## Computed band gaps of crystals of three elements

The table contains 13 crystals of three elements together with their band gaps, which were calculated with HSE06@PBE in GPAW. All crystals had first been relaxed with PBE+D3(BJ), and these structures were then used for the calculations. The column with the mean atomic mass was added from the formulas and was not an output of the calculations.

```
crystal    structure  band gap (eV)  mean atomic mass (u)
BeBrCl          Pccm           6.69                 41.46
BeIBr           Ima2           5.44                 71.94
Ta2Mo2O11       R-3m           4.36                 48.65
Cs3HI2        P4/mmm           3.92                108.92
GaTeCl          Pnnm           2.86                 77.59
MgPbO2          P4mm           2.48                 65.88
BNO2            Pmm2           2.45                 14.20
ZrPtS4           P-1           1.72                 69.09
W3MoSe8         Cmcm           1.28                106.60
WMoSe4            Cc           1.26                 99.28
WMoS4           Pmma           1.25                 68.01
WTeS          P6_3mc           0.87                114.50
Si4SnC7          P-6           0.76                 26.26
```

At the top end, the band gap of BeBrCl was 6.69 eV. At the bottom end was Si4SnC7, with a band gap of 0.76 eV. Across the table, the mean atomic mass did not follow the band gap in any clear way. MgPbO2 and BNO2 had almost the same band gap (2.48 eV and 2.45 eV), but their mean atomic mass differed clearly, at 65.88 u and 14.20 u.